The table lists the minimum direct gaps of 16 crystals that contain indium, calculated with PBE in GPAW. Crystal structures were relaxed beforehand with LDA. The mean atomic mass is not a calculated quantity. It follows directly from the chemical formula.

| crystal | mean atomic mass (u) | minimum direct gap (eV) |
|---|---|---|
| YInAg2Te4 (I-4) | 116.2 | 1.2 |
| In3AsP2 (P6_3mc) | 80.2 | 0.4 |
| GaIn3SbP3 (R3m) | 78.6 | 0.2 |
| Al2GaInSe6 (Cm) | 71.2 | 1.5 |
| Al2GaInSe6 (R3) | 71.2 | 0.5 |
| In2S3 (R-3) | 65.2 | 0.9 |
| AlInAsP (R3m) | 61.9 | 1.0 |
| GaIn3O6 (R3) | 51.0 | 1.7 |
| AlInS3 (P6_3/mmc) | 47.6 | 1.3 |
| ScInN2 (Cm) | 46.9 | 1.5 |
| Al2GaInS6 (R3) | 43.1 | 2.0 |
| Sc2InN3 (I4/mmm) | 41.1 | 0.5 |
| AlInO3 (C2/m) | 38.0 | 2.4 |
| ScAl2InN4 (P3m1) | 33.7 | 1.7 |
| Al2GaInO6 (Cm) | 33.5 | 3.0 |
| Al2GaInO6 (R3) | 33.5 | 3.4 |

Among the listed crystals, minimum direct gap is largest for Al2GaInO6 (R3) (3.4 eV) and smallest for GaIn3SbP3 (0.2 eV). Crystals with a higher mean atomic mass tend to have a smaller minimum direct gap. For Al2GaInSe6 (Cm) and Sc2InN3 the trend does not hold: Al2GaInSe6 (Cm) has the higher mean atomic mass (71.2 u, 41.1 u for Sc2InN3), and its minimum direct gap of 1.5 eV is larger than the 0.5 eV of Sc2InN3. For the subset of 4 crystals that contain oxygen, the mean minimum direct gap is 2.6 eV. For the remaining crystals it is 1.1 eV. For Al2GaInO6 (R3) 3.4 eV, Al2GaInS6 2.0 eV, Al2GaInSe6 (R3) 0.5 eV, where a single element is replaced by its heavier homologue, the minimum direct gap falls at every step. Such calculations give no indication of whether every crystal here can be made. Some are hypothetical.